## Computed maximum shift of a host atom, outward shift of the neighbours and defect formation energy of silicon vacancies in crystals that contain tin

This memo reports maximum shift of a host atom, outward shift of the neighbours and defect formation energy for 18 silicon vacancies in crystals that contain tin. All values come from r2SCAN calculations in VASP.

```
crystal,crystal structure,defect,max. shift of a host atom (Å),mean outward shift of neighbours (Å),defect formation energy (eV)
Si5Sn3,P3m1,"Si vacancy (site 4 of 5), cell of 31 atoms",2.03,-0.5,-0.11
Si4Ge3Sn,P3m1,"Si vacancy (next to 4 Si), cell of 31 atoms",2.00,-0.6,2.79
Si3Sn,P-4m2,"Si vacancy (next to 2 Si and 2 Sn), cell of 31 atoms",1.98,-0.5,1.97
Si5Ge3Sn2,Cm,"Si vacancy (site 1 of 5), cell of 29 atoms",1.95,-0.4,2.61
Si4Ge2SnC3,P3m1,"Si vacancy (site 3 of 4), cell of 29 atoms",0.76,0.6,2.25
Si4GeSnC4,P3m1,"Si vacancy (site 3 of 4), cell of 29 atoms",0.51,0.4,4.05
Si11Sn,Cm,"Si vacancy (site 9 of 11), cell of 35 atoms",0.50,0.0,3.77
Si4SnC,Imm2,"Si vacancy (site 2 of 4), cell of 29 atoms",0.48,-0.3,0.01
SiGeSn2,P-4m2,"Si vacancy, cell of 31 atoms",0.47,-0.5,1.47
Si2GeSn,Pmm2,"Si vacancy (next to 4 Sn), cell of 23 atoms",0.45,-0.4,1.65
Si3GeSn2N8,Pm,"Si vacancy (site 2 of 3), cell of 27 atoms",0.43,0.3,9.67
Si4GeSn,C222_1,"Si vacancy (next to 2 Ge and 2 Sn), cell of 23 atoms",0.39,-0.2,2.11
SnSiO4,Cmmm,"Si vacancy, cell of 23 atoms",0.35,0.2,14.21
Si2Ge3Sn,P3m1,"Si vacancy (site 2 of 2), cell of 23 atoms",0.34,-0.1,2.51
Si3GeSnC3,P3m1,"Si vacancy (next to 4 C), cell of 31 atoms",0.30,0.2,4.20
Si4GeSn3,P-43m,"Si vacancy, cell of 31 atoms",0.29,-0.2,2.04
Si4Ge5Sn,Imm2,"Si vacancy (site 3 of 4), cell of 29 atoms",0.22,-0.2,3.06
Si3SnO8,Cmmm,"Si vacancy (site 2 of 2), cell of 23 atoms",0.16,0.1,14.06
```

The outward shift of the neighbours ranges from −0.6 Å for the Si vacancy in Si4Ge3Sn up to 0.6 Å for the Si vacancy in Si4Ge2SnC3. In general, where the outward shift of the neighbours is larger, the defect formation energy is higher too. The Si vacancy in Si4SnC and the Si vacancy in Si4Ge3Sn go the other way. The Si vacancy in Si4SnC has the larger outward shift of the neighbours, −0.3 Å against −0.6 Å, and still its defect formation energy is lower, 0.01 eV against 2.79 eV. Crystals that contain carbon, 4 in all, average 0.2 Å in outward shift of the neighbours, against −0.2 Å for the remainder.